## Crystals that contain titanium compared by mean nearest-neighbour distance and formation energy

The table below lists 11 crystals that contain titanium with their mean nearest-neighbour distance and formation energy, all calculated with r2SCAN in VASP.

| crystal | mean nearest-neighbour distance (Å) | formation energy (eV/atom) |
|---|---|---|
| Ti2PtW (P4/mmm) | 2.720 | −0.562 |
| Ti2Cu3Ag (P3m1) | 2.655 | 0.149 |
| TiSn3Se4S4 (C2/m) | 2.559 | −0.638 |
| Ti4Ni3IrSi4 (Pm) | 2.406 | −0.911 |
| TiNb3N4 (Pm-3m) | 2.203 | −1.236 |
| Ba2TiPbO6 (Amm2) | 2.136 | −2.684 |
| Ti3CN2 (Cmcm) | 2.119 | −1.700 |
| HfTi4RuC2N4 (C2) | 2.097 | −1.319 |
| ScTiO3 (R3m) | 1.958 | −3.142 |
| Ti2AlB6 (R-3m) | 1.942 | −0.734 |
| TiWSi2O8 (Imm2) | 1.792 | −2.669 |

There is a tendency for a higher formation energy to come with a larger mean nearest-neighbour distance, with some exceptions. The trend does not hold for Ti2AlB6 and Ba2TiPbO6. The formation energy is −0.734 eV/atom for Ti2AlB6 and −2.684 eV/atom for Ba2TiPbO6, while the mean nearest-neighbour distance is 1.942 Å for Ti2AlB6, which is smaller than the 2.136 Å of Ba2TiPbO6. A further exception shows up for TiWSi2O8 and ScTiO3. With −2.669 eV/atom against −3.142 eV/atom, TiWSi2O8 has the higher formation energy of the two, while its mean nearest-neighbour distance (1.792 Å) is smaller than that of ScTiO3 (1.958 Å). For the formation energy, the range runs from −3.142 eV/atom for ScTiO3 up to 0.149 eV/atom for Ti2Cu3Ag. The 3 crystals that contain oxygen have a mean formation energy of −2.832 eV/atom, compared with −0.869 eV/atom for the others.